# Calculated net spin moment per atom and Fermi velocity of crystals of two elements

This table summarises the net spin moment per atom and Fermi velocity of 19 crystals of two elements. The values are not measured but were calculated with WC in FLEUR. The geometries were not optimised in this step, having previously been relaxed with PBE.

```
crystal,structure,net moment per atom (μB),mean Fermi velocity (×10⁵ m/s)
Co3Pd,Cmmm,1.4,2.750
Ni3Pd,Cmmm,0.5,2.792
Fe2Co,Fmmm,2.3,3.745
CoCu,WC type,0.8,3.178
MnTe,NiAs type,0.0,2.804
CoGe2,CdI2 type,0.0,3.564
NiCu,R-3m,0.0,3.349
FePd,CsCl type,1.7,2.782
NiRu,Cmmm,0.0,2.763
ZrV,Cmmm,0.5,3.317
GdTl3,Cu3Au type,1.8,4.518
FePd,R-3m,1.6,3.644
GdY,R-3m,3.6,2.502
CoAg,Cmmm,0.9,3.245
CoH,rock salt,0.6,3.473
HoP,rock salt,1.9,0.292
Fe2Ni,CdI2 type,1.9,2.945
FeRu,Cmmm,1.6,3.628
TiCo,CsCl type,0.4,3.230
```

Comparing the net spin moment per atom with the Fermi velocity across the table reveals no consistent pattern. The 5 crystals that contain iron have a mean net spin moment per atom of 1.8 μB, compared with 0.9 μB for the remainder.